Calculated shear modulus, density of states near the Fermi level and bulk modulus of crystals of three elements

The table lists shear modulus, density of states near the Fermi level and bulk modulus for 9 crystals of three elements. All values were calculated with PBE in VASP.

| crystal | structure | shear modulus (GPa) | DOS within 0.2 eV of the Fermi level (states/eV per atom) | bulk modulus (GPa) |
|---|---|---|---|---|
| Ni2CuIr | Pmmm | 87.56 | 1.44 | 209 |
| Sc2AgAu | Heusler | 33.12 | 0.82 | 93 |
| TiGaCu6 | P4/mmm | 36.06 | 0.62 | 129 |
| TaNbGe | P3m1 | 34.26 | 0.53 | 156 |
| NbVC2 | P4/mmm | 204.39 | 0.53 | 296 |
| NiCuSn | I4/mmm | 43.22 | 0.44 | 119 |
| GaAlSb2 | Cm | 29.03 | 0.40 | 47 |
| ScSn3As4 | Pm-3m | 39.06 | 0.28 | 70 |
| Hf2TiC3 | P-3m1 | 177.57 | 0.15 | 240 |

The bulk modulus does not follow the density of states near the Fermi level in any clear way. Of these crystals, Ni2CuIr has the highest density of states near the Fermi level, at 1.44 states/eV per atom. Hf2TiC3 has the lowest density of states near the Fermi level, at 0.15 states/eV per atom.